Table of band gap and electron affinity for films with (11-20) faces

This table gives calculated values of the band gap and electron affinity for 21 films with (11-20) faces. The calculations were carried out with PBE in GPAW. Before these calculations, the structures had been relaxed with PBEsol.

```
crystal             crystal structure                    film  band gap (eV)  electron affinity (eV)
MgBeO2(11-20)                    P3m1                   4.5 Å            3.3                   2.127
Na2YBiS4(11-20)                     –   8 Å, Y at the surface            2.7                   2.316
Na3YCl6(11-20)                    R-3                  14.1 Å            4.4                   2.538
Al3Ga2B5N10(11-20)                  –  7 Å, Ga at the surface            2.0                   3.096
Mg3TeSeS(11-20)                  P3m1                  10.6 Å            2.2                   3.344
AlGaInAs3(11-20)                 P3m1                   4.1 Å            1.7                   3.467
MgZn2Te3(11-20)                  P3m1                   6.5 Å            1.8                   3.530
ZnTe(11-20)                    P6_422                   7.8 Å            0.7                   3.635
Al3InN4(11-20)                   P3m1                   8.0 Å            1.4                   3.895
GaIn2AsP2(11-20)                 P3m1                   8.2 Å            1.2                   3.900
AlIn2Sb2P(11-20)                 P3m1                   8.7 Å            0.9                   3.949
HgS(11-20)                   wurtzite                   4.2 Å            1.5                   4.092
GeTe(11-20)                       R3m                   6.2 Å            0.6                   4.101
Ge3TeSeS(11-20)                  P3m1                   9.9 Å            0.6                   4.107
MgZn3O4(11-20)                   P3m1                   6.5 Å            1.8                   4.125
LiAg2BrCl2(11-20)                P3m1                   5.8 Å            2.1                   4.224
Hg2TeS(11-20)                    P3m1                   8.8 Å            0.9                   4.324
LiCrPBr(11-20)                   P3m1                   7.0 Å            0.2                   4.359
Si2GeC(11-20)                    P3m1                   3.4 Å            0.0                   4.451
ZnCdO2(11-20)                       –  8 Å, Cd at the surface            0.8                   4.943
ZnGeN2(11-20)                     R3m                   9.6 Å            0.3                   4.944
```

As a rule, though not without exceptions, the crystals whose band gap is larger are those whose electron affinity is smaller. Not every pair follows this rule. With 2.1 eV against 0.7 eV, LiAg2BrCl2(11-20) has a larger band gap than ZnTe(11-20), but its electron affinity is larger: 4.224 eV compared with 3.635 eV. The mean electron affinity is 4.401 eV among the 4 crystals that contain germanium and 3.639 eV among those that do not.